## Formation energy, effective electron mass and minimum direct gap for a set of crystals that contain mercury

The formation energy, effective electron mass and minimum direct gap in this table were calculated for 9 crystals that contain mercury with PBEsol. The calculations were run in VASP 6.6.1.

<table>
<tr><th>crystal</th><th>structure</th><th>formation energy (eV/atom)</th><th>electron mass (mₑ)</th><th>minimum direct gap (eV)</th></tr>
<tr><td>Zn3HgTe4</td><td>Cm</td><td>-0.32</td><td>0.1</td><td>0.6</td></tr>
<tr><td>Zn3HgSe2S2</td><td>P3m1</td><td>-0.56</td><td>0.1</td><td>0.7</td></tr>
<tr><td>Zn5HgTe6</td><td>Cm</td><td>-0.35</td><td>0.1</td><td>0.8</td></tr>
<tr><td>BeHgS2</td><td>R3m</td><td>-0.49</td><td>0.1</td><td>0.8</td></tr>
<tr><td>ZrHgS3</td><td>R-3c</td><td>-0.90</td><td>0.3</td><td>1.0</td></tr>
<tr><td>Mg2HgS3</td><td>P3m1</td><td>-0.99</td><td>0.2</td><td>1.1</td></tr>
<tr><td>Mg5Hg2O7</td><td>R-3m</td><td>-2.02</td><td>0.2</td><td>1.1</td></tr>
<tr><td>Mg4ZnHgO6</td><td>P-3m1</td><td>-2.11</td><td>0.4</td><td>1.2</td></tr>
<tr><td>CaMg2Hg3O6</td><td>C2/m</td><td>-1.65</td><td>0.5</td><td>2.3</td></tr>
</table>

Among these crystals, Zn3HgTe4 has the highest formation energy, at -0.32 eV/atom, and Mg4ZnHgO6 the lowest, at -2.11 eV/atom. Crystals with a larger minimum direct gap mostly have a lower formation energy. For Zn5HgTe6 (minimum direct gap 0.8 eV, formation energy -0.35 eV/atom) and Zn3HgSe2S2 (minimum direct gap 0.7 eV, formation energy -0.56 eV/atom), the tendency fails: the larger minimum direct gap belongs to Zn5HgTe6, yet its formation energy is higher.

The calculations say nothing about whether all of these crystals can be made. A number of them are known only in theory.